Below are the volume per atom and formation energy of 15 crystals that contain strontium. Every value was computed with PET-OMAD-S using UPET.

```
crystal        structure  volume per atom (Å³)  formation energy (eV/atom)
SrAl2C2            P-3m1                  13.9                     -0.1232
SrLi4TeC             R3m                  17.4                     -0.2158
SrCuPdGe2          I-4m2                  18.7                     -0.5659
BaSrPd4As4          C2/m                  20.1                     -0.7696
SrAg5             P6/mmm                  20.8                     -0.1677
SrAu2As2          P4/nmm                  21.6                     -0.5089
SrZnCdAs2           P3m1                  23.6                     -0.6123
SrHfSb2S2           P4mm                  23.7                     -1.0414
Ba3SrSi8            Cmmm                  24.0                     -0.3901
Sr2AgCBr          P4/mmm                  24.3                     -0.4293
SrAl2As2        P6_3/mmc                  24.4                     -0.6564
SrIn2             P6/mmm                  28.9                     -0.4448
Sr3Ca3ZnAu2Hg       Amm2                  29.9                     -0.4686
SrAl2Bi2        P6_3/mmc                  31.5                     -0.2561
SrSn3Te4           Pm-3m                  32.5                     -0.6369
```

SrAl2C2 has the highest formation energy in the table, at -0.1232 eV/atom, while SrHfSb2S2 has the lowest formation energy, at -1.0414 eV/atom. There is no clear trend linking the volume per atom to the formation energy in this set.